Band gap, electron affinity and mean nearest-neighbour distance for a set of films with (100) faces that contain oxygen

Please find below the band gap, electron affinity and mean nearest-neighbour distance of 9 films with (100) faces that contain oxygen, which I calculated with PBEsol in Quantum ESPRESSO 7.5.

| crystal | crystal structure | film | band gap (eV) | electron affinity (eV) | mean nearest-neighbour distance (Å) |
|---|---|---|---|---|---|
| SiO2(100) | P4_12_12 | 7.6 Å | 5.65 | 2.4 | 1.623 |
| ZrHfO4(100) | I-4m2 | 4.0 Å | 4.56 | 2.8 | 1.995 |
| ScAlO3(100) | C2/m | 18.5 Å | 4.20 | 2.3 | 1.829 |
| BaCO3(100) | C2/m | 10.1 Å | 3.89 | 1.4 | 1.558 |
| CaLaAlO4(100) | I4mm | 3.7 Å | 3.17 | 1.5 | 2.027 |
| GaInO3(100) | C2/m | 19.0 Å | 1.73 | 5.0 | 1.905 |
| ZrGeO4(100) | Cmmm | 13.1 Å | 1.17 | 6.6 | 1.909 |
| In2O3(100) | Pbcn | 11.9 Å | 1.01 | 4.9 | 2.110 |
| BaFe2S2O(100) | Pmmn | 3.8 Å | 0.15 | 4.1 | 2.036 |

There is a general tendency for the mean nearest-neighbour distance to be smaller where the band gap is larger. For ZrHfO4(100) and BaCO3(100) the tendency is reversed. The band gap is 4.56 eV for ZrHfO4(100) and 3.89 eV for BaCO3(100), while the mean nearest-neighbour distance is 1.995 Å and 1.558 Å, so that the mean nearest-neighbour distance of ZrHfO4(100) is larger despite its larger band gap. Another exception is CaLaAlO4(100), whose band gap of 3.17 eV is larger than that of ZrGeO4(100) (1.17 eV), while its mean nearest-neighbour distance (2.027 Å) is nonetheless larger than the value for ZrGeO4(100) (1.909 Å). The mean nearest-neighbour distance ranges from 1.558 Å for BaCO3(100) to 2.110 Å for In2O3(100).